Computed density of states near the Fermi level, energy above the bulk and layer spacing of sheets that contain oxygen

We calculated the density of states near the Fermi level, energy above the bulk and layer spacing of 8 sheets that contain oxygen. The method was rev-vdW-DF2, and the program was VASP 6.6.1. The results fill the table below.

```
crystal      form  DOS within 0.2 eV of the Fermi level (states/eV per atom)  energy above the bulk (J/m²)  layer spacing (Å)
MnOF     2 layers                                                      0.236                         0.332             5.7447
ReWO6    2 layers                                                      0.344                         0.379             7.1487
CoO2     4 layers                                                      0.874                         0.379             4.2228
CuSn2O3  2 layers                                                      0.207                         0.418            13.7994
CuO2     2 layers                                                      1.210                         0.513             3.9625
CoH2O2   2 layers                                                      0.884                         0.548             4.6361
CuPbO2   2 layers                                                      0.259                         0.619             4.3097
CoSO     2 layers                                                      1.158                         0.670             4.6291
```

The density of states near the Fermi level ranges from 0.207 states/eV per atom for CuSn2O3 up to 1.210 states/eV per atom for CuO2. Crystals with a larger layer spacing mostly have a lower density of states near the Fermi level. The rule is not strict, though.

CoH2O2 and CuPbO2 go against the trend. The layer spacing is 4.6361 Å for CoH2O2 and 4.3097 Å for CuPbO2. But the density of states near the Fermi level is 0.884 states/eV per atom for CoH2O2 and 0.259 states/eV per atom for CuPbO2, so it is higher for CoH2O2. A further case involves CoSO and CoO2. With a layer spacing of 4.6291 Å, CoSO is ahead of CoO2, which has 4.2228 Å. But the density of states near the Fermi level of CoSO comes to 1.158 states/eV per atom, and that of CoO2 to 0.874 states/eV per atom. So the density of states near the Fermi level of CoSO is higher. On average, the density of states near the Fermi level is 0.972 states/eV per atom for the 3 crystals that contain cobalt, and 0.451 states/eV per atom for the others.